## The density of states near the Fermi level and degree of spin polarisation near the Fermi level of crystals of space group P4/mmm

Using VASP 6.6.1 and PBE+U, we calculated the density of states near the Fermi level and degree of spin polarisation near the Fermi level for 7 crystals of space group P4/mmm, and the table shows the results. Before these calculations, the structures had been relaxed with PBEsol. One property here is not a result of the calculations at all: the mean atomic mass follows from the formula alone.

```
crystal     DOS within 0.2 eV of the Fermi level (states/eV per atom)  degree of spin polarisation (%)  mean atomic mass (u)
CaFeO2                                                           0.12                             16.5                    32
CaCoO2                                                           0.32                             66.9                    33
La2AlRuO6                                                        0.30                             22.9                    50
La2HfMnO6                                                        0.30                             21.9                    61
ZnCoPb2O4                                                        0.14                              9.0                    75
ZnCoPb2S4                                                        0.15                              1.1                    83
ZnCoPb2Se4                                                       0.17                              2.4                   107
```

There is a clear tendency here for a higher density of states near the Fermi level to come with a higher degree of spin polarisation near the Fermi level. ZnCoPb2S4 and CaFeO2 go against this trend. ZnCoPb2S4 has the higher density of states near the Fermi level (0.15 states/eV per atom against 0.12 states/eV per atom), yet its degree of spin polarisation near the Fermi level is lower, at 1.1 % against 16.5 %. Among the 3 crystals that contain lead, the mean density of states near the Fermi level is 0.15 states/eV per atom. The remaining crystals average 0.26 states/eV per atom.